### Elastic constant C12, mean nearest-neighbour distance and elastic constant C11 of crystals of two elements

The table gives calculated values of the elastic constant C12, mean nearest-neighbour distance and elastic constant C11 for 11 crystals of two elements. The calculations were done in SevenNet with SevenNet-0.

```
crystal  structure  C12 (GPa)  mean nearest-neighbour distance (Å)  C11 (GPa)
TiO2          Pa-3     155.37                               1.9931        388
Zn3O4        Fd-3m     133.39                               2.0024        176
Si3C           R3m      59.88                               2.0042        151
VSi      rock salt      48.03                               2.4508        283
Mn2Mo     P6_3/mmc     189.35                               2.4511        291
GaIr     CsCl type     195.42                               2.6544        226
FeMo7        Im-3m     216.53                               2.7183        309
In6Pt       P4/mmm      45.29                               2.9372         60
KCl      rock salt       3.68                               3.1858         32
LiGd     CsCl type      24.91                               3.2500         45
PbBi        P4/mmm      39.12                               3.4915         57
```

On the whole, the mean nearest-neighbour distance tends to be smaller where the elastic constant C11 is higher. FeMo7 departs from this tendency: its elastic constant C11 is higher than that of Zn3O4 (309 GPa against 176 GPa), yet its mean nearest-neighbour distance is larger (2.7183 Å against 2.0024 Å).